Calculated net spin moment per atom and density of states near the Fermi level of crystals of two elements

This section reports the net spin moment per atom and density of states near the Fermi level of 8 crystals of two elements. The values were calculated with GPAW, using r2SCAN. The geometries were taken from an earlier relaxation with PBEsol. The mean atomic mass in the table is not a calculated result but follows from the chemical formula.

| crystal | net moment per atom (μB) | DOS within 0.2 eV of the Fermi level (states/eV per atom) | mean atomic mass (u) |
|---|---|---|---|
| CeTe (rock salt) | 0.56 | 3.7 | 134 |
| NiRh2 (P-3m1) | 0.48 | 1.3 | 88 |
| CrPt (P4/mmm) | 1.34 | 1.0 | 124 |
| Ni2Au (I4/mmm) | 0.44 | 0.9 | 105 |
| Co3Ge2 (P-6m2) | 0.61 | 0.9 | 64 |
| NiPt2 (fluorite) | 0.68 | 0.7 | 150 |
| Fe3Ge (P6_3/mmc) | 1.79 | 0.5 | 60 |
| Fe2B (I4/mcm) | 1.48 | 0.5 | 41 |

The smallest net spin moment per atom was calculated for Ni2Au, 0.44 μB, whereas Fe3Ge reaches the largest net spin moment per atom in the set, 1.79 μB. The net spin moments per atom roughly run against the densities of states near the Fermi level, with the smaller net spin moments per atom found mostly among the crystals of higher density of states near the Fermi level. Compare CeTe and Ni2Au: the density of states near the Fermi level is higher for CeTe (3.7 states/eV per atom against 0.9 states/eV per atom), whereas the net spin moment per atom of CeTe is larger (0.56 μB against 0.44 μB). This does not follow the tendency.